The table below lists the substitution energy and density of states near the Fermi level of 15 point defects in crystals that contain magnesium. All values were calculated with PBEsol in VASP.

| crystal | crystal structure | defect | substitution energy (eV) | DOS within 0.4 eV of the Fermi level (states/eV per atom) |
|---|---|---|---|---|
| Mg2WB6 | P6/mmm | Cd-doped, cell of 36 atoms | 2.207 | 0.227 |
| MgTaZnRe | F-43m | Cr-doped, cell of 32 atoms | 1.114 | 0.624 |
| MgRh6P4 | P-6m2 | As-doped, cell of 33 atoms | 0.895 | 0.445 |
| Li11Mg | P-6m2 | Cu-doped, cell of 48 atoms | 0.445 | 0.435 |
| LaMgNi4 | F-43m | Cd-doped, cell of 24 atoms | 0.217 | 0.875 |
| MgAgSb | I-4m2 | Te-doped, +1.2% biaxial strain in the (001) plane, cell of 24 atoms | 0.127 | 0.178 |
| Mg2Cd3Ag3 | P-6m2 | In-doped, cell of 24 atoms | 0.098 | 0.276 |
| MgAl3 | Cmmm | Zn-doped, cell of 32 atoms | 0.053 | 0.361 |
| La2Mg17 | R-3m | Ba-doped, cell of 38 atoms | 0.025 | 0.473 |
| Mg2AsH | P4/mmm | Te-doped, cell of 32 atoms | 0.001 | 0.066 |
| Mg4PbAs2P2 | P4/mmm | Ge-doped, cell of 36 atoms | -0.024 | 0.447 |
| Li3Mg3Ag2 | Amm2 | In-doped, cell of 32 atoms | -0.307 | 0.362 |
| CaYMg4 | F-43m | Cd-doped, cell of 24 atoms | -0.535 | 0.789 |
| CaMgNi4 | F-43m | Au-doped, cell of 24 atoms | -0.576 | 0.874 |
| Mg3CuO4 | Pm-3m | Ga-doped, cell of 32 atoms | -2.497 | 0.144 |

The substitution energy spans from -2.497 eV for Ga-doped Mg3CuO4 to 2.207 eV for Cd-doped Mg2WB6. The density of states near the Fermi level and the substitution energy show no clear relation in this table.

All defects considered here are neutral. Their energies refer to atoms exchanged with the pure elements.